The table lists the change in volume per atom, distance to the site's neighbours and substitution energy of 8 arsenic-doped crystals that contain sulfur. All values were calculated with PBE in Quantum ESPRESSO.

```json
[
  {"crystal": "Al2CS", "crystal structure": "R3m", "defect": "As-doped, −2% biaxial strain in the (0001) plane, cell of 28 atoms", "change in volume (%)": 1.3, "mean distance to neighbours (Å)": 2.361, "substitution energy (eV)": 0.5},
  {"crystal": "Zn3Se2S", "crystal structure": "P3m1", "defect": "As-doped, cell of 24 atoms", "change in volume (%)": -0.3, "mean distance to neighbours (Å)": 2.431, "substitution energy (eV)": 1.9},
  {"crystal": "CrAgSeS", "crystal structure": "R3m", "defect": "As-doped, cell of 28 atoms", "change in volume (%)": -0.6, "mean distance to neighbours (Å)": 2.573, "substitution energy (eV)": 1.0},
  {"crystal": "CdHgS2", "crystal structure": "R3m", "defect": "As-doped, cell of 28 atoms", "change in volume (%)": 0.7, "mean distance to neighbours (Å)": 2.596, "substitution energy (eV)": 1.5},
  {"crystal": "Cd4Se3S", "crystal structure": "P-43m", "defect": "As-doped, cell of 32 atoms", "change in volume (%)": 0.7, "mean distance to neighbours (Å)": 2.621, "substitution energy (eV)": 2.0},
  {"crystal": "Cd3TeSeS", "crystal structure": "Cm", "defect": "As-doped, cell of 24 atoms", "change in volume (%)": -2.2, "mean distance to neighbours (Å)": 2.626, "substitution energy (eV)": 1.2},
  {"crystal": "Sn5Se3S2", "crystal structure": "C2/m", "defect": "As-doped, cell of 30 atoms", "change in volume (%)": -0.2, "mean distance to neighbours (Å)": 2.909, "substitution energy (eV)": 1.0},
  {"crystal": "PbS", "crystal structure": "rock salt", "defect": "As-doped, cell of 32 atoms", "change in volume (%)": -0.1, "mean distance to neighbours (Å)": 2.998, "substitution energy (eV)": 1.7}
]
```

Distance to the site's neighbours and substitution energy vary without a clear pattern across the table. The substitution energy ranges from 0.5 eV for As-doped Al2CS to 2.0 eV for As-doped Cd4Se3S. As-doped Cd4Se3S and As-doped Cd3TeSeS nearly match in distance to the site's neighbours: 2.621 Å against 2.626 Å. In substitution energy they do not: 2.0 eV against 1.2 eV. The defects are neutral, and their energies are given for exchange of atoms with the pure elements.